The maximum gap near the Fermi level and maximum atomic spin moment of indium-doped crystals

Below are calculated values for 15 indium-doped crystals. The table gives the maximum gap near the Fermi level and maximum atomic spin moment, computed with PBE in CP2K. These calculations start from structures relaxed with a different method, PBEsol.

| crystal | crystal structure | defect | max. gap near the Fermi level (eV) | max. spin moment of an atom (μB) |
|---|---|---|---|---|
| ZnN2O6 | Pa-3 | In-doped, cell of 36 atoms | 3.2 | 0.1 |
| CaMgS2 | R-3m | In-doped, cell of 28 atoms | 2.0 | 0.5 |
| MgSnO3 | R-3 | In-doped, cell of 40 atoms | 2.6 | 0.1 |
| CaPbF4 | R-3m | In-doped, −1% biaxial strain in the (0001) plane, cell of 24 atoms | 2.5 | 0.8 |
| ZrHfO4 | P-4m2 | In-doped, cell of 24 atoms | 4.0 | 0.1 |
| HfTi3O8 | C222 | In-doped, cell of 36 atoms | 2.0 | 0.6 |
| ZrTi3O8 | C222 | In-doped, cell of 36 atoms | 2.0 | 0.6 |
| ScTaPb2O6 | Amm2 | In-doped, cell of 40 atoms | 1.0 | 0.7 |
| TiSiO4 | F-43m | In-doped, cell of 24 atoms | 3.7 | 0.1 |
| Hf2SiSnO8 | I-4m2 | In-doped, cell of 48 atoms | 3.2 | 0.1 |
| Li2SiO3 | Cmc2_1 | In-doped, cell of 36 atoms | 4.0 | 0.3 |
| Zn2TeS | R3m | In-doped, cell of 28 atoms | 0.8 | 0.4 |
| ZrMnF6 | Fm-3m | In-doped, cell of 32 atoms | 1.9 | 4.9 |
| ZrTiPb2O6 | Pmm2 | In-doped, cell of 40 atoms | 0.8 | 0.7 |
| BaZrB2O6 | R-3 | In-doped, cell of 40 atoms | 4.3 | 0.1 |

Crystals with a larger maximum atomic spin moment mostly have a smaller maximum gap near the Fermi level. In-doped CaPbF4 and In-doped Zn2TeS go against this. In-doped CaPbF4 has a larger maximum atomic spin moment (0.8 μB against 0.4 μB), yet its maximum gap near the Fermi level is larger (2.5 eV against 0.8 eV). The mean maximum gap near the Fermi level is 3.6 eV for the 3 crystals that contain silicon, and 2.3 eV for the others.